## Results for crystals of space group Pnma, minimum optical phonon frequency and longitudinal speed of sound

For 10 crystals of space group Pnma, I calculated minimum optical phonon frequency and longitudinal speed of sound with PET-MAD-S 1.6 in UPET 0.3.1, and the table collects them.

| crystal | min. optical phonon at Γ (cm⁻¹) | longitudinal speed of sound (km/s) |
|---|---|---|
| KSn3P3 | 16.65 | 3.148 |
| TiSi | 163.48 | 7.876 |
| CsAlH4 | 30.85 | 2.542 |
| SrSi2 | 61.72 | 4.807 |
| SnAs2S4 | 13.90 | 2.620 |
| CuPSe | 46.04 | 4.809 |
| ThPd | 38.12 | 3.311 |
| TlPbI3 | 12.19 | 1.996 |
| RbTlTe | 17.16 | 1.903 |
| KTlTe | 19.97 | 1.660 |

Crystals with a higher longitudinal speed of sound mostly have a higher minimum optical phonon frequency as well, though not in every case. SnAs2S4 goes against this: its longitudinal speed of sound is higher than that of KTlTe (2.620 km/s against 1.660 km/s), yet its minimum optical phonon frequency is lower, 13.90 cm⁻¹ against 19.97 cm⁻¹.

If you take the 3 crystals that contain thallium, their longitudinal speed of sound averages 1.853 km/s, while the rest come to 4.159 km/s. TiSi has the highest longitudinal speed of sound here (7.876 km/s), and KTlTe the lowest (1.660 km/s).